The table below lists the surface energy and mean nearest-neighbour distance of 9 films that contain vanadium. All values were calculated with PET-OMat-S in UPET.

```json
[
  {"crystal": "Ta4VC5(010)", "crystal structure": "Immm", "film": "4.4 Å", "surface energy (J/m²)": 1.39, "mean nearest-neighbour distance (Å)": 2.1373},
  {"crystal": "TiVSi4(010)", "crystal structure": "P2_1/m", "film": "3.6 Å", "surface energy (J/m²)": 1.62, "mean nearest-neighbour distance (Å)": 2.4481},
  {"crystal": "VWSi4(010)", "crystal structure": "Cmmm", "film": "3.9 Å", "surface energy (J/m²)": 2.18, "mean nearest-neighbour distance (Å)": 2.5057},
  {"crystal": "VPt3(100)", "crystal structure": "I4/mmm", "film": "3.8 Å", "surface energy (J/m²)": 2.05, "mean nearest-neighbour distance (Å)": 2.5712},
  {"crystal": "VWC(100)", "crystal structure": "Pmn2_1", "film": "4.4 Å", "surface energy (J/m²)": 3.30, "mean nearest-neighbour distance (Å)": 1.9894},
  {"crystal": "NbVC2(11-20)", "crystal structure": "P-6m2", "film": "9.1 Å", "surface energy (J/m²)": 2.75, "mean nearest-neighbour distance (Å)": 1.9808},
  {"crystal": "VAlCo2(110)", "crystal structure": "Heusler", "film": "8.0 Å", "surface energy (J/m²)": 2.19, "mean nearest-neighbour distance (Å)": 2.3995},
  {"crystal": "YVAl6(100)", "crystal structure": "I4mm", "film": "8.0 Å", "surface energy (J/m²)": 1.15, "mean nearest-neighbour distance (Å)": 2.7082},
  {"crystal": "TaVC2(10-10)", "crystal structure": "R-3m", "film": "3.5 Å", "surface energy (J/m²)": 2.57, "mean nearest-neighbour distance (Å)": 2.0589}
]
```

When the crystals are compared, those with a larger mean nearest-neighbour distance usually show a lower surface energy, though there may be exceptions. VWSi4(010) departs from this tendency: its mean nearest-neighbour distance is larger than that of Ta4VC5(010) (2.5057 Å against 2.1373 Å), yet its surface energy is higher (2.18 J/m² against 1.39 J/m²). The largest mean nearest-neighbour distance is found for YVAl6(100) and the smallest for NbVC2(11-20), with values of 2.7082 Å and 1.9808 Å.